# A table of maximum shift of a host atom and defect formation energy for indium interstitials

The maximum shift of a host atom and defect formation energy in this table came from PBE calculations run in the unnamed plane-wave code, one for each of the 8 indium interstitials.

| crystal | crystal structure | defect | max. shift of a host atom (Å) | defect formation energy (eV) |
|---|---|---|---|---|
| In4As3P | Cmm2 | In interstitial, cell of 33 atoms | 0.4 | 2.356 |
| In2CuO4 | spinel | In interstitial, cell of 29 atoms | 0.9 | -1.620 |
| In2Ag | I4/mcm | In interstitial, cell of 25 atoms | 1.1 | 1.276 |
| In3Cu5O4 | P2 | In interstitial, cell of 25 atoms | 1.3 | 0.348 |
| In5BN6 | Cm | In interstitial, cell of 37 atoms | 2.2 | 3.662 |
| GaInCu2Te4 | I-4 | In interstitial, cell of 33 atoms | 2.3 | 1.796 |
| AlInO3 | R3m | In interstitial, cell of 36 atoms | 2.4 | 5.694 |
| InGaZnO4 | R3m | In interstitial, +0.8% biaxial strain in the (0001) plane, cell of 29 atoms | 2.6 | 4.979 |

- For maximum shift of a host atom, the range ran from 0.4 Å for the In interstitial in In4As3P up to 2.6 Å for the In interstitial in InGaZnO4.
- On the whole, maximum shift of a host atom and defect formation energy moved together here. Where the maximum shift of a host atom was larger, the defect formation energy was mostly higher.
- An exception we marked was the In interstitial in In3Cu5O4. Its maximum shift of a host atom of 1.3 Å was larger than the 0.4 Å of the In interstitial in In4As3P, but its defect formation energy of 0.348 eV came out lower than the 2.356 eV of the In interstitial in In4As3P.

Each defect was neutral, and its energy counted atoms as exchanged with the pure elements.